### Comparing crystals that contain tantalum by maximum zone-centre phonon frequency without LO shift, basal-plane product of resistivity and mean free path and Drude plasma energy

The table below lists the maximum zone-centre phonon frequency without LO shift, basal-plane product of resistivity and mean free path and Drude plasma energy of 8 crystals that contain tantalum, all calculated with PBEsol in the unnamed plane-wave code.

```
crystal   structure  max. phonon at Γ, no LO shift (cm⁻¹)  basal-plane product of resistivity and mean free path (×10⁻¹⁶ Ω m²)  Drude plasma energy (eV)
TiTaW2         P4mm                                   281                                                                  5.2                       6.8
TiTaC          P3m1                                   645                                                                  8.0                       4.4
TiTaNb2        P4mm                                   232                                                                  4.5                       7.0
Ta2Mo2CN      I-4m2                                   684                                                                 12.7                       4.3
TiTaSi         P3m1                                   367                                                                  8.0                       4.2
TaNbMoC3       I4mm                                   674                                                                  6.7                       6.2
Ta3Nb        P4/mmm                                   195                                                                  4.3                       8.8
TaWSiC         P3m1                                   650                                                                 12.0                       4.1
```

The highest Drude plasma energy belongs to Ta3Nb, at 8.8 eV. At the other end sits TaWSiC, whose Drude plasma energy of 4.1 eV is the lowest in the table. Next, compare Drude plasma energy and basal-plane product of resistivity and mean free path. In this table, a higher Drude plasma energy usually goes along with a smaller basal-plane product of resistivity and mean free path. Looking closely, Ta2Mo2CN and TiTaSi do not fit the pattern. The Drude plasma energy is 4.3 eV for Ta2Mo2CN and 4.2 eV for TiTaSi, while the basal-plane product of resistivity and mean free path is 12.7 ×10⁻¹⁶ Ω m² for Ta2Mo2CN and 8.0 ×10⁻¹⁶ Ω m² for TiTaSi, so the basal-plane product of resistivity and mean free path of Ta2Mo2CN is larger. Splitting the table into two groups helps. Those that contain niobium, 3 crystals in all, average 7.3 eV in Drude plasma energy, compared with 4.8 eV for the rest.